The table below lists the elastic constant C11 and longitudinal speed of sound of 17 crystals of space group R-3m that contain oxygen, all of which were calculated with MACE-MPA-0 in MACE 0.3.16.

```
crystal	C11 (GPa)	longitudinal speed of sound (km/s)
NaAg7O4	53.67	3.05
Cu3AuO2	97.02	3.41
CsBiO2	118.12	3.67
LaCdPO	141.24	4.92
MgCd4O5	188.41	5.16
YSb5O12	194.72	5.28
NaLi6BiO6	133.47	5.65
Mg2GaIn3O8	217.29	6.12
LiCuO2	214.19	6.19
ScSiO	128.61	6.27
ErNbO2	384.45	6.40
Ti3Cd2O8	251.01	6.43
Zn2Ga3InO8	262.29	6.44
CuScO2	205.40	6.61
HfVO4	390.65	6.86
Sc3Zn2GaO8	273.44	7.45
ScAl2CNO	369.00	9.94
```

At 390.65 GPa, the elastic constant C11 of HfVO4 is the highest in the table, whereas NaAg7O4 has the lowest elastic constant C11, with 53.67 GPa. There is a tendency in the table for a higher longitudinal speed of sound to go together with a higher elastic constant C11, even if not every crystal fits it.

When ScSiO and YSb5O12 are compared, the tendency is reversed: ScSiO has the higher longitudinal speed of sound, 6.27 km/s against 5.28 km/s, yet its elastic constant C11 is lower, 128.61 GPa against 194.72 GPa. This is not the only exception, as the values for CuScO2 and ErNbO2 show too: at 6.61 km/s, the longitudinal speed of sound of CuScO2 is higher than the 6.40 km/s of ErNbO2, but the elastic constant C11 of CuScO2, 205.40 GPa, is lower than the 384.45 GPa of ErNbO2.